Distance to the site's neighbours and density of states near the Fermi level across a set of point defects in crystals that contain sulfur

For 7 point defects in crystals that contain sulfur I calculated the distance to the site's neighbours and density of states near the Fermi level with PBE, using VASP 6.6.1. The results are in the table.

| crystal | crystal structure | defect | mean distance to neighbours (Å) | DOS within 0.4 eV of the Fermi level (states/eV per atom) |
|---|---|---|---|---|
| TaCuS2 | P6_3mc | V-doped, cell of 32 atoms | 2.439 | 0.07 |
| ZrSnSe2S2 | – | 8.33% Cl, sheet | 2.840 | 0.13 |
| HfTiSe2S2 | – | 16.7% In, sheet | 2.706 | 0.15 |
| MnCu2SnS4 | I-42m | 12.5% Mg | 2.457 | 0.18 |
| AlInTe2S | – | 25% I, sheet | 3.188 | 0.28 |
| Ti3SeS2 | P-6m2 | 8.33% V | 2.507 | 0.42 |
| NbWSe2S2 | – | 25% As, sheet | 2.619 | 0.53 |

I could not see any clear link between the distance to the site's neighbours and the density of states near the Fermi level in these results. Of all the crystals in the table, AlInTe2S with 25% I came out with the largest distance to the site's neighbours, 3.188 Å, while V-doped TaCuS2 came out with the smallest distance to the site's neighbours, 2.439 Å.